**The basal-plane product of resistivity and mean free path and Young's modulus of crystals of space group P6/mmm from calculation**

The calculations used PBE as implemented in VASP. They were carried out for 7 crystals of space group P6/mmm. The table gives the resulting basal-plane product of resistivity and mean free path and Young's modulus.

| crystal | basal-plane product of resistivity and mean free path (×10⁻¹⁶ Ω m²) | Young's modulus (GPa) |
|---|---|---|
| TaB2 | 5.9 | 492.48 |
| VB2 | 7.8 | 565.57 |
| MgB2 | 8.4 | 284.42 |
| HgBi2 | 12.3 | 34.81 |
| TlBi2 | 12.8 | 35.03 |
| HfB2 | 21.0 | 552.46 |
| ZrB2 | 22.4 | 526.59 |

ZrB2 has the largest basal-plane product of resistivity and mean free path of the table, 22.4 ×10⁻¹⁶ Ω m². TaB2 has the smallest, 5.9 ×10⁻¹⁶ Ω m². The Young's modulus and the basal-plane product of resistivity and mean free path show no clear relation in this table.